Calculated lattice parameter a and maximum atomic spin moment across crystals of space group Im-3m

Below are calculated lattice parameter a and maximum atomic spin moment for 11 crystals of space group Im-3m. The calculations used PBE and ran in Quantum ESPRESSO 7.5. No calculation went into the mean atomic mass. The formula determines it.

| crystal | mean atomic mass (u) | a (Å) | max. spin moment of an atom (μB) |
|---|---|---|---|
| Au7Mo | 184.34 | 6.61 | 2.549 |
| FeAu7 | 179.33 | 6.53 | 3.105 |
| Fe5W3 | 103.84 | 5.94 | 2.532 |
| MnIn4 | 102.84 | 6.23 | 2.314 |
| NiRh7 | 97.38 | 6.10 | 0.514 |
| Fe5Mo3 | 70.88 | 5.94 | 2.477 |
| MnGa4 | 66.77 | 5.60 | 1.228 |
| Mn3Zn4Cu | 61.23 | 6.01 | 3.264 |
| Fe7Ni | 56.20 | 5.71 | 2.654 |
| MnAl3Ni4 | 46.33 | 5.79 | 3.245 |
| MnAl4 | 32.57 | 5.62 | 1.020 |

Mn3Zn4Cu has the largest maximum atomic spin moment in the table, at 3.264 μB. NiRh7 has the smallest, at 0.514 μB. There is no obvious pattern between the maximum atomic spin moment and the lattice parameter a in these data. The maximum atomic spin moment climbs steadily in the series MnAl4 1.020 μB, MnGa4 1.228 μB, MnIn4 2.314 μB. Each step replaces one element with the next one down the same group.